VASP 6.6.1 calculations with PBEsol gave the mean nearest-neighbour distance and elastic constant C11 of the 9 crystals of space group Pm-3m in the table.

```
crystal  mean nearest-neighbour distance (Å)  C11 (GPa)
V4C3N                                  2.054        693
TaO                                    2.097        625
Mg3CuO4                                2.099        296
Sc3InO                                 2.381        197
Sr3ZnO4                                2.490        197
Mg3ZnS4                                2.570        156
Mg3GaN                                 2.305        137
Mg3GaP                                 2.622         94
Mg3GaAs                                2.694         81
```

On the whole, the mean nearest-neighbour distance is smaller for crystals whose elastic constant C11 is higher. Not every pair fits. Although the elastic constant C11 of Sr3ZnO4 is higher than that of Mg3GaN (197 GPa, 137 GPa), its mean nearest-neighbour distance, 2.490 Å, is larger than the 2.305 Å of Mg3GaN. Mean elastic constant C11: 153 GPa for the 5 crystals that contain magnesium, 428 GPa for the remaining ones. The series Mg3GaN 137 GPa, Mg3GaP 94 GPa, Mg3GaAs 81 GPa shows the elastic constant C11 decreasing steadily as the changing element moves down its group. Of all entries, V4C3N reaches the highest elastic constant C11, 693 GPa, while Mg3GaAs has the lowest elastic constant C11, 81 GPa.